# Crystals of three elements: maximum atomic spin moments

For 11 crystals of three elements, we calculated the maximum atomic spin moments. The calculations used LDA and were carried out in SIESTA 5.4.2. Before these calculations, the structures had already been relaxed with PBEsol. The calculations did not produce the mean atomic mass. It follows from the formula of each crystal.

| crystal | structure | max. spin moment of an atom (μB) | mean atomic mass (u) |
|---|---|---|---|
| Li3FeN2 | Ibam | 0.031 | 17.45 |
| Co9Ni2Pt | P4/mmm | 1.608 | 70.24 |
| MnFe3B4 | Pm | 1.550 | 33.21 |
| Co2PtMo | I4/mmm | 0.602 | 102.22 |
| MnPtSb | half-Heusler | 3.946 | 123.93 |
| HfVO4 | Cmmm | 0.978 | 48.90 |
| CrAuO2 | C2/m | 2.612 | 70.24 |
| TaVCo4 | F-43m | 0.004 | 77.94 |
| Fe2SeS | C2/m | 1.670 | 55.68 |
| CoNiW4 | R-3m | 0.000 | 142.16 |
| Co2Pd4Si3 | Amm2 | 0.000 | 69.76 |

For this set of crystals, the maximum atomic spin moment does not track the mean atomic mass. The mean maximum atomic spin moment comes to 0.443 μB for the 5 crystals that contain cobalt. It comes to 1.798 μB for all the others. The mean atomic mass of CrAuO2 is 70.24 u, and that of Co2Pd4Si3 is 69.76 u. These are nearly the same. The maximum atomic spin moment, 2.612 μB against 0.000 μB, is clearly not.